Below are density and mean nearest-neighbour distance for 13 crystals that contain silver. Every value comes from SevenNet-l3i5 calculations done in SevenNet 0.13.0.

```json
[
  {"crystal": "AgW", "structure": "CsCl type", "density (g/cm³)": 14.25, "mean nearest-neighbour distance (Å)": 2.81},
  {"crystal": "AgAu", "structure": "P4/mmm", "density (g/cm³)": 14.03, "mean nearest-neighbour distance (Å)": 2.93},
  {"crystal": "CoAg2Ru", "structure": "Heusler", "density (g/cm³)": 10.11, "mean nearest-neighbour distance (Å)": 2.72},
  {"crystal": "NiAg4PdSn2", "structure": "Pm", "density (g/cm³)": 9.80, "mean nearest-neighbour distance (Å)": 2.83},
  {"crystal": "In3Ag2AuSn2", "structure": "Pm", "density (g/cm³)": 8.37, "mean nearest-neighbour distance (Å)": 2.85},
  {"crystal": "LaAg2", "structure": "Imma", "density (g/cm³)": 7.80, "mean nearest-neighbour distance (Å)": 2.98},
  {"crystal": "Li2Zn2AgAu", "structure": "P-6m2", "density (g/cm³)": 7.69, "mean nearest-neighbour distance (Å)": 2.61},
  {"crystal": "Ag2AuAsO4", "structure": "I-42m", "density (g/cm³)": 7.45, "mean nearest-neighbour distance (Å)": 2.01},
  {"crystal": "AgSbTe2", "structure": "P4/mmm", "density (g/cm³)": 7.00, "mean nearest-neighbour distance (Å)": 3.06},
  {"crystal": "CrAgO2", "structure": "R-3m", "density (g/cm³)": 6.30, "mean nearest-neighbour distance (Å)": 2.05},
  {"crystal": "Ag2SeO4", "structure": "Fddd", "density (g/cm³)": 5.44, "mean nearest-neighbour distance (Å)": 1.88},
  {"crystal": "BaAg2GeSe3S", "structure": "Cm", "density (g/cm³)": 5.34, "mean nearest-neighbour distance (Å)": 2.53},
  {"crystal": "Mg3Ag", "structure": "P6_3/mmc", "density (g/cm³)": 3.68, "mean nearest-neighbour distance (Å)": 3.01}
]
```

At the top of the range sits AgSbTe2, with a mean nearest-neighbour distance of 3.06 Å. Ag2SeO4 is at the bottom with 1.88 Å. For this set, density shows no obvious dependence on mean nearest-neighbour distance. A pair worth recording: AgW and In3Ag2AuSn2, nearly matched in mean nearest-neighbour distance (2.81 Å, 2.85 Å) but clearly apart in density (14.25 g/cm³, 8.37 g/cm³).